### Sheets that contain gallium compared by mean nearest-neighbour distance and band gap

Using LDA in GPAW, we obtained the mean nearest-neighbour distance and band gap of 18 sheets that contain gallium. The table shows them.

```
crystal                        form  mean nearest-neighbour distance (Å)  band gap (eV)
Ga2GeTe4               single layer                                 2.74           0.00
GaSe           parallel, Se over Ga                                 2.43           1.55
GaInTe2                single layer                                 2.64           1.36
Ga2Te2Se               single layer                                 2.64           0.00
AlGa2In3Se3S3          single layer                                 2.46           2.10
GaTe                       2 layers                                 2.52           0.83
Ga8TeSe3S4             single layer                                 2.40           1.91
GaSnBiSe4              single layer                                 2.75           0.28
GaInSe3                single layer                                 2.56           0.00
Ga2TeSe2               single layer                                 2.58           0.00
Ga2TeS                 single layer                                 2.44           0.88
Ga8Te3SeS4             single layer                                 2.43           1.15
GaAuSeS                single layer                                 2.41           0.00
Ga2GeSe4               single layer                                 2.53           0.00
GaTlSeS                single layer                                 2.49           0.47
GaCuAsCl               single layer                                 2.38           0.00
GaAgSeS                single layer                                 2.41           0.00
Al2GaIn3Se3S3          single layer                                 2.46           2.17
```

In this table, mean nearest-neighbour distance and band gap show no clear relation. The 4 crystals that contain indium have a mean band gap of 1.41 eV. The others have a mean of 0.51 eV. With similar mean nearest-neighbour distances of 2.40 Å and 2.41 Å, Ga8TeSe3S4 and GaAuSeS still differ in band gap, at 1.91 eV and 0.00 eV.